Here we turn to 12 films that contain vanadium, whose work function and density of states near the Fermi level were calculated with r2SCAN. All calculations were made in VASP 6.6.1, and the table below sets out the results. The crystal structures had been relaxed beforehand with another method, PBE.

\begin{tabular}{lrrrr}
\hline
crystal & crystal structure & film & work function (eV) & DOS within 0.2 eV of the Fermi level (states/eV per atom) \\
\hline
VWN2(100) & Imm2 & 5.7 Å & 4.59 & 0.644 \\
VN(10-10) & NiAs type & 9.5 Å & 4.23 & 0.609 \\
V2Ga5(100) & P4/mbm & 9.0 Å & 4.34 & 0.797 \\
VP(11-20) & NiAs type & 11.0 Å & 4.54 & 0.854 \\
TiVSi4(010) & P2\_1/m & 3.6 Å & 4.50 & 0.464 \\
TiVC2(10-10) & R-3m & 4.3 Å & 4.31 & 0.559 \\
V2CN(110) & P4/mmm & 6.2 Å & 3.96 & 0.870 \\
V2AlC(10-10) & P6\_3/mmc & 10.1 Å & 3.90 & 0.730 \\
Ta2VC3(001) & Immm & 18.6 Å & 3.92 & 0.486 \\
VB(001) & Cmcm & 8.9 Å & 3.94 & 0.405 \\
VB2(11-20) & P6/mmm & 6.0 Å & 5.37 & 0.335 \\
TaV2B3(001) & – & 9 Å, Ta at the surface & 3.75 & 0.349 \\
\hline
\end{tabular}

The density of states near the Fermi level spans a range from 0.335 states/eV per atom for VB2(11-20) up to 0.870 states/eV per atom for V2CN(110). The work function and the density of states near the Fermi level do not appear to be related in any clear way for these crystals. If we separate the 3 crystals that contain boron from the rest, the mean density of states near the Fermi level is 0.363 states/eV per atom in the first group and 0.668 states/eV per atom in the second.